Band gap, mean nearest-neighbour distance and density of crystals of space group Pnma from calculation

The following table reports calculated band gap, mean nearest-neighbour distance and density for 8 crystals of space group Pnma, obtained with optB88-vdW in SIESTA.

```json
[
  {"crystal": "Ni3B", "band gap (eV)": 0.000, "mean nearest-neighbour distance (Å)": 2.029, "density (g/cm³)": 8.20},
  {"crystal": "NiSi", "band gap (eV)": 0.000, "mean nearest-neighbour distance (Å)": 2.300, "density (g/cm³)": 5.78},
  {"crystal": "IrGe", "band gap (eV)": 0.000, "mean nearest-neighbour distance (Å)": 2.522, "density (g/cm³)": 13.46},
  {"crystal": "PdGe", "band gap (eV)": 0.000, "mean nearest-neighbour distance (Å)": 2.541, "density (g/cm³)": 8.75},
  {"crystal": "GeICl", "band gap (eV)": 2.443, "mean nearest-neighbour distance (Å)": 2.625, "density (g/cm³)": 4.44},
  {"crystal": "BaF2", "band gap (eV)": 7.064, "mean nearest-neighbour distance (Å)": 2.644, "density (g/cm³)": 5.38},
  {"crystal": "SnICl", "band gap (eV)": 2.260, "mean nearest-neighbour distance (Å)": 2.950, "density (g/cm³)": 5.16},
  {"crystal": "PbICl", "band gap (eV)": 2.638, "mean nearest-neighbour distance (Å)": 3.127, "density (g/cm³)": 6.73}
]
```

A larger mean nearest-neighbour distance is, for most of the crystals, accompanied by a larger band gap. This trend is not without exceptions. SnICl has a larger mean nearest-neighbour distance than GeICl (2.950 Å against 2.625 Å), yet its band gap is smaller (2.260 eV against 2.443 eV).